Calculated surface energy and density of states near the Fermi level for films with (001) faces

This table covers 15 films with (001) faces. Its columns give the surface energy and density of states near the Fermi level. The numbers come from r2SCAN calculations run in GPAW.

```
crystal       crystal structure    film  surface energy (J/m²)  DOS within 0.2 eV of the Fermi level (states/eV per atom)
InN(001)              rock salt   4.7 Å                  1.000                                                      0.118
NiB(001)                   Cmcm  10.4 Å                  2.660                                                      0.266
Cu5Pt(001)                 P2/m  18.7 Å                  1.690                                                      0.335
Ti3CN2(001)              I4/mmm  12.7 Å                  1.289                                                      0.352
ZrTiSi4(001)               P2/c   4.3 Å                  1.781                                                      0.459
Ti4VN5(001)                Immm  14.8 Å                  2.937                                                      0.461
SrSnP(001)               P4/nmm   8.9 Å                  0.837                                                      0.482
CaAg(001)                  Cmcm   9.1 Å                  0.735                                                      0.553
IrW(001)                   Pmma  14.4 Å                  2.649                                                      0.777
TaNi3(001)                 Pmmn   4.5 Å                  2.810                                                      0.781
Pt2Mo(001)                 Immm  12.4 Å                  2.444                                                      0.843
HfSi(001)                  Pnma   5.2 Å                  2.456                                                      0.858
In(001)                   I-43d   3.9 Å                  0.485                                                      0.934
TiGe2(001)                 Fddd   6.5 Å                  1.700                                                      0.986
Sr(001)                     bcc   7.0 Å                  0.378                                                      1.572
```

Which crystal has the highest density of states near the Fermi level? The answer is Sr(001), with 1.572 states/eV per atom. The lowest density of states near the Fermi level is found for InN(001), with 0.118 states/eV per atom. The density of states near the Fermi level does not rise or fall in any clear way with the surface energy. For these crystals, the two seem unrelated. The table contains 3 crystals that contain nitrogen. For these, the mean density of states near the Fermi level comes to 0.310 states/eV per atom. For all others it comes to 0.737 states/eV per atom. Cu5Pt(001) and TiGe2(001) make an instructive pair. The surface energy is 1.690 J/m² for Cu5Pt(001) and 1.700 J/m² for TiGe2(001). The density of states near the Fermi level, however, is 0.335 states/eV per atom for Cu5Pt(001) and 0.986 states/eV per atom for TiGe2(001).